Calculated formation energy, band gap and volume per atom of crystals of four elements

For 17 crystals of four elements, the formation energy, band gap and volume per atom were calculated in ABINIT with PBE. The results are tabulated here. Unlike the other columns, the mean atomic mass follows directly from the formula.

| crystal | structure | formation energy (eV/atom) | mean atomic mass (u) | band gap (eV) | volume per atom (Å³) |
|---|---|---|---|---|---|
| Y2AlGaO6 | R-3 | -2.939 | 37.05 | 4.787 | 10.83 |
| ZrTi2NbO8 | I-4m2 | -2.841 | 33.99 | 0.000 | 12.22 |
| ScAl2InO6 | P-3m1 | -2.735 | 30.97 | 2.819 | 10.89 |
| CaTi2PbO6 | I4mm | -2.696 | 43.90 | 2.153 | 13.40 |
| HfTiPb2O6 | R3m | -2.389 | 73.68 | 2.693 | 13.63 |
| Ba2SbPO6 | Fm-3m | -2.027 | 52.34 | 1.902 | 13.57 |
| AlGaIn2O6 | P-6m2 | -1.933 | 42.23 | 1.623 | 11.60 |
| Zn2GeSnO6 | R3 | -1.475 | 41.81 | 1.677 | 11.06 |
| Sc2GeTe2Se2 | I-4m2 | -0.949 | 82.24 | 0.422 | 26.46 |
| Ba2Li2AsP | Pmm2 | -0.943 | 65.74 | 0.680 | 26.35 |
| ScAlInN3 | P3m1 | -0.836 | 38.13 | 1.690 | 11.00 |
| YAlGa4N6 | Cm | -0.754 | 39.90 | 2.018 | 12.50 |
| Li2AsPSe4 | P1 | -0.544 | 54.46 | 0.647 | 22.36 |
| AlGa2As2P | I-4m2 | -0.415 | 57.87 | 1.074 | 22.68 |
| TiTaAl9W | Fmm2 | -0.300 | 54.62 | 0.000 | 15.57 |
| GaInAsP | R3m | -0.298 | 72.61 | 0.153 | 25.12 |
| GeSb2Te2Se2 | I-4m2 | -0.058 | 104.18 | 0.000 | 29.06 |

A larger volume per atom mostly goes with a higher mean atomic mass in this table. AlGa2As2P has a larger volume per atom than HfTiPb2O6 (22.68 Å³ against 13.63 Å³). Its mean atomic mass is nevertheless lower: 57.87 u against 73.68 u. Likewise, ZrTi2NbO8 has a larger volume per atom than Zn2GeSnO6 (12.22 Å³, 11.06 Å³), and still its mean atomic mass of 33.99 u is lower than the 41.81 u found for Zn2GeSnO6.